I have now computed volume per atom and density for 15 crystals that contain palladium with PBEsol, running VASP, and the results are collected in the following table. The mean atomic mass column is taken from the formulas and not from any of the runs.

| crystal | mean atomic mass (u) | volume per atom (Å³) | density (g/cm³) |
|---|---|---|---|
| BaPd2SbP (P4mm) | 101 | 22.6 | 7.40 |
| PdTe (rock salt) | 117 | 20.9 | 9.31 |
| AgAuPdSn (P3m1) | 132 | 20.3 | 10.85 |
| Hf2Pd (I4/mmm) | 154 | 18.7 | 13.70 |
| Ag3Au2Pd3 (P4mm) | 130 | 15.8 | 13.60 |
| Zr3Cu2Pd2Si2 (Amm2) | 74 | 15.8 | 7.84 |
| Au2Pd10SeS (I4/mmm) | 112 | 15.5 | 12.03 |
| HfPd3 (Cu3Au type) | 124 | 15.4 | 13.41 |
| PdRuSiGe (Pmn2_1) | 77 | 14.4 | 8.89 |
| PdRu (P-3m1) | 104 | 13.9 | 12.37 |
| PdRh5 (P-3m1) | 103 | 13.7 | 12.58 |
| Fe3CoPd2 (P3m1) | 73 | 12.5 | 9.71 |
| CoNi2PdPt (Pm) | 96 | 12.4 | 12.78 |
| Mg2Pd3O8 (P6_3mc) | 38 | 11.0 | 5.75 |
| Co3PdB2 (Fmm2) | 51 | 9.2 | 9.18 |

The volume per atom ranges from 9.2 Å³ for Co3PdB2 to 22.6 Å³ for BaPd2SbP. On the whole, a larger volume per atom is mostly found in the crystals whose mean atomic mass is higher. The trend does not hold for HfPd3 and BaPd2SbP. Although the mean atomic mass of HfPd3 is higher (124 u compared with 101 u), its volume per atom of 15.4 Å³ is smaller than the 22.6 Å³ of BaPd2SbP. Averaged over the 3 crystals that contain cobalt, the volume per atom is 11.4 Å³. For the rest it is 16.5 Å³.